### Calculated change in volume per atom and distance to the site's neighbours for point defects in crystals that contain tellurium

The table below lists the change in volume per atom and distance to the site's neighbours of 7 point defects in crystals that contain tellurium, all calculated with Stillinger-Weber in LAMMPS 22 Jul 2025.

| crystal | crystal structure | defect | change in volume (%) | mean distance to neighbours (Å) |
|---|---|---|---|---|
| Zn5TeS4 | R3m | Se-doped, cell of 30 atoms | 1.19 | 2.463 |
| Zn4Te2SeS | P3m1 | Cd-doped, cell of 32 atoms | 1.01 | 2.620 |
| Hg4Te3Se | P-43m | S-doped, cell of 32 atoms | −0.73 | 2.571 |
| Cd2TeSe | R3m | S-doped, cell of 28 atoms | −0.77 | 2.591 |
| Zn3Cd2Te2Se3 | R3m | S-doped, cell of 30 atoms | −0.81 | 2.432 |
| Cd3HgTe4 | P-43m | Se-doped, cell of 32 atoms | −1.19 | 2.662 |
| Hg3TeS2 | P3m1 | Zn-doped, cell of 24 atoms | −1.84 | 2.491 |

Of the crystals listed, Se-doped Zn5TeS4 has the largest change in volume per atom, at 1.19 %, whilst Zn-doped Hg3TeS2 has the smallest, at −1.84 %. In this table there is no clear relation between change in volume per atom and distance to the site's neighbours. The 3 crystals that contain zinc have a mean change in volume per atom of 0.46 %, against −1.13 % for the others.